Net spin moment per atom and density of states near the Fermi level of films that contain ruthenium

I calculated the net spin moment per atom and density of states near the Fermi level of 7 films that contain ruthenium with r2SCAN, using the unnamed code, and collect the results in the table below.

\begin{tabular}{lrrrr}
\hline
crystal & crystal structure & film & net moment per atom (μB) & DOS within 0.2 eV of the Fermi level (states/eV per atom) \\
\hline
CaRuO3(100) & Pnma & 11.1 Å & 0.4 & 0.20 \\
Zn2CdRu(100) & – & 7 Å, Cd at the surface & 0.2 & 0.37 \\
LiZn2Ru(100) & – & 7 Å, Li at the surface & 0.2 & 0.40 \\
Zn2AgRu(100) & – & 7 Å, Ag at the surface & 0.3 & 0.41 \\
FeRu2Pb(110) & Heusler & 4.4 Å & 1.5 & 0.54 \\
Al4Co3Ni2Ru3(100) & P2/m & 6.1 Å & 0.5 & 0.74 \\
FeRu4(10-10) & – & 12 Å, Fe at the surface & 0.6 & 0.93 \\
\hline
\end{tabular}

Crystals with a higher density of states near the Fermi level tend to have a larger net spin moment per atom as well, although the trend is not strict. I find a departure from this tendency in LiZn2Ru(100) and CaRuO3(100). The density of states near the Fermi level is 0.40 states/eV per atom for LiZn2Ru(100) and 0.20 states/eV per atom for CaRuO3(100), so it is higher for LiZn2Ru(100), yet the net spin moment per atom of LiZn2Ru(100), 0.2 μB, is smaller than the 0.4 μB of CaRuO3(100). The mean net spin moment per atom is 0.2 μB among the 3 crystals that contain zinc and 0.8 μB among those that do not.